**Calculated transverse speed of sound and mean nearest-neighbour distance of crystals of space group P-6m2**

We calculated the transverse speed of sound and mean nearest-neighbour distance of 6 crystals of space group P-6m2. The calculations used LDA and were run in the unnamed plane-wave code.

```
crystal    transverse speed of sound (km/s)  mean nearest-neighbour distance (Å)
AlGaIn2O6                             3.704                                1.944
Sc2CdSnO6                             2.405                                2.025
HfWN2                                 3.766                                2.175
Al3Cd                                 2.282                                2.823
Y2Te2S                                1.853                                2.843
Y2Te2Se                               1.660                                2.883
```

Crystals with a larger mean nearest-neighbour distance mostly have a lower transverse speed of sound. HfWN2 and AlGaIn2O6 break the tendency. With 2.175 Å, HfWN2 has a larger mean nearest-neighbour distance than AlGaIn2O6, which has 1.944 Å. Yet the transverse speed of sound of HfWN2, 3.766 km/s, is higher than that of AlGaIn2O6, 3.704 km/s.